Crystals that contain nitrogen: elastic constant C13, elastic constant C11 and elastic constant C44

Calculations with PET-OMat-S in UPET gave the elastic constant C13, elastic constant C11 and elastic constant C44 listed here for 8 crystals that contain nitrogen.

```
crystal,structure,C13 (GPa),C11 (GPa),C44 (GPa)
Li4NCl,R-3m,14.31,92,25.26
Cd2Cu2N,P4/mmm,48.11,164,3.39
Ta2NbN3,P-62c,163.92,507,188.96
YSc2Al2N5,R-3m,83.07,374,114.96
NbMo2CN2,P3m1,182.86,570,167.79
Zr3CN,R3c,108.39,303,95.53
VWN2,P6_3/mmc,183.14,651,268.98
V2SiN,P4/mmm,70.65,296,31.95
```

Of all entries, VWN2 has the highest elastic constant C13 (183.14 GPa) and Li4NCl the lowest (14.31 GPa). A higher elastic constant C13 is, as a rule, accompanied by a higher elastic constant C11. Compare Zr3CN and YSc2Al2N5: the elastic constant C13 is 108.39 GPa for Zr3CN and 83.07 GPa for YSc2Al2N5, while the elastic constant C11 is 303 GPa and 374 GPa. So the crystal with the higher elastic constant C13 here has the lower elastic constant C11.